### Ionisation energy and surface energy for a set of films with (110) faces

Consider 10 films with (110) faces. For each of them, ionisation energy and surface energy were calculated with PBE, using GPAW 26.7.0, and the results are collected in the table.

| crystal | crystal structure | film | ionisation energy (eV) | surface energy (J/m²) |
|---|---|---|---|---|
| InN(110) | zinc blende | 7.1 Å | 5.263 | 1.265 |
| AlN(110) | zinc blende | 6.2 Å | 5.733 | 2.203 |
| ZrSnSe4(110) | Imma | 8.2 Å | 5.867 | 0.223 |
| TiSnO4(110) | I4_1md | 4.7 Å | 7.952 | 0.832 |
| AlAgSe2(110) | I-42d | 4.3 Å | 6.139 | 0.261 |
| LuN(110) | rock salt | 10.1 Å | 2.951 | 2.424 |
| CdTe(110) | zinc blende | 14.0 Å | 5.293 | 0.206 |
| CdSe(110) | zinc blende | 6.6 Å | 5.655 | 0.297 |
| SiO2(110) | C222_1 | 4.4 Å | 8.335 | 0.513 |
| Al2O3(110) | C2/m | 8.6 Å | 6.446 | 1.793 |

Of all entries, LuN(110) shows the highest surface energy (2.424 J/m²), while CdTe(110) shows the lowest (0.206 J/m²). If the crystals are sorted by surface energy, the ionisation energy column does not follow in any clear way. The 3 crystals that contain nitrogen have a mean surface energy of 1.964 J/m². The others average 0.589 J/m².